Minimum direct gaps of crystals of space group Fm-3m

For 14 crystals of space group Fm-3m, minimum direct gaps were calculated with r2SCAN in the unnamed code, and the table gives the results. Mean atomic mass needs no calculation and is derived from the formula.

| crystal | minimum direct gap (eV) | mean atomic mass (u) |
|---|---|---|
| Sr2HfSiO6 | 4.91 | 47.8 |
| Ba2TaInO6 | 4.84 | 66.6 |
| Cs2YAgF6 | 4.12 | 57.7 |
| Ba2LaTaO6 | 4.06 | 69.1 |
| Sr6TiO8 | 3.79 | 46.8 |
| Ca2TiSnO6 | 3.65 | 34.3 |
| NaLaZr2O6 | 3.11 | 44.0 |
| La2TiZnO6 | 3.10 | 48.7 |
| ZrTiPb2O6 | 2.89 | 64.9 |
| Cs2PtCl6 | 2.29 | 74.8 |
| BaTi2PbO6 | 2.28 | 53.6 |
| K2SeBr6 | 2.25 | 70.7 |
| K2InAgCl6 | 1.55 | 51.4 |
| K2TaBiO6 | 1.17 | 56.4 |

The largest minimum direct gap is that of Sr2HfSiO6, at 4.91 eV, and the smallest is that of K2TaBiO6, at 1.17 eV. Across these crystals, mean atomic mass and minimum direct gap appear unrelated. Averaged over the 3 crystals that contain potassium, the minimum direct gap is 1.66 eV, against 3.55 eV for the rest.